**Volume per atom, density and minimum direct gap for a set of crystals of space group R3m**

In this table, 7 crystals of space group R3m appear with their volume per atom, density and minimum direct gap. None of the numbers were measured. All were calculated with r2SCAN+rVV10 in the unnamed code.

```
crystal   volume per atom (Å³)  density (g/cm³)  minimum direct gap (eV)
Ga2TeSe                 27.460              5.2                     0.86
InSe                    29.437              5.5                     0.80
Al2O3                    8.998              3.8                     5.06
HfSi6C7                 11.034              4.6                     1.56
GaInSbAs                28.282              5.6                     0.20
GeBiSbS4                23.937              5.3                     0.29
K2HN                    20.089              1.9                     1.33
```

At the top end of the minimum direct gap range stands Al2O3 with 5.06 eV. The bottom end is GaInSbAs with 0.20 eV. A higher density usually comes with a smaller minimum direct gap in this table, with some exceptions. For InSe and GeBiSbS4 the tendency is reversed: density 5.5 g/cm³ against 5.3 g/cm³, minimum direct gap 0.80 eV against 0.29 eV, so InSe has the higher density but the larger minimum direct gap.